For this part of the work we calculated the volume per atom, effective electron mass, band gap and transverse speed of sound of 14 crystals that contain potassium, using PBEsol as implemented in GPAW 26.7.0, and the results are collected in the table below.

| crystal | volume per atom (Å³) | electron mass (mₑ) | band gap (eV) | transverse speed of sound (km/s) |
|---|---|---|---|---|
| KTlBr2 (P-3m1) | 35.213 | 0.37 | 3.0 | 1.2 |
| KPbCl3 (cubic perovskite) | 34.804 | 0.24 | 1.8 | 1.6 |
| K2Ag2TeSe (P4mm) | 27.031 | 0.12 | 0.5 | 1.6 |
| K4AgAuAs2 (C2/m) | 28.742 | 0.31 | 1.0 | 1.6 |
| K2SnCl6 (Fm-3m) | 27.114 | 0.44 | 2.3 | 1.7 |
| KInSe2 (I4/mcm) | 27.537 | 0.21 | 1.7 | 1.7 |
| RbKS (P4/nmm) | 32.412 | 0.31 | 2.2 | 1.8 |
| Rb2KNaS6 (Cm) | 26.203 | 0.60 | 1.2 | 1.9 |
| K3NaTe2O6 (P-3) | 18.014 | 1.17 | 3.5 | 2.1 |
| K2Mg2SbP (P4mm) | 27.703 | 0.20 | 1.2 | 2.6 |
| KIrS2 (P-3m1) | 19.890 | 0.43 | 1.2 | 2.6 |
| K2MgH2F2 (I4/mmm) | 15.423 | 0.69 | 4.5 | 3.1 |
| KMgP (P4/nmm) | 24.444 | 0.20 | 1.8 | 3.2 |
| KNaTaNbO6 (Pmmm) | 12.463 | 0.39 | 1.8 | 4.5 |

Of all the entries, KNaTaNbO6 shows the highest transverse speed of sound, namely 4.5 km/s, and KTlBr2 the lowest, namely 1.2 km/s. On the whole, crystals with a larger volume per atom tend to have a lower transverse speed of sound, although the trend is not without exceptions. This tendency does not hold everywhere. RbKS has a larger volume per atom than K2Ag2TeSe (32.412 Å³ against 27.031 Å³), yet its transverse speed of sound of 1.8 km/s is higher than the 1.6 km/s of K2Ag2TeSe. Taking the mean transverse speed of sound separately, we obtain 3.0 km/s for the 3 crystals that contain magnesium and 2.0 km/s for all others.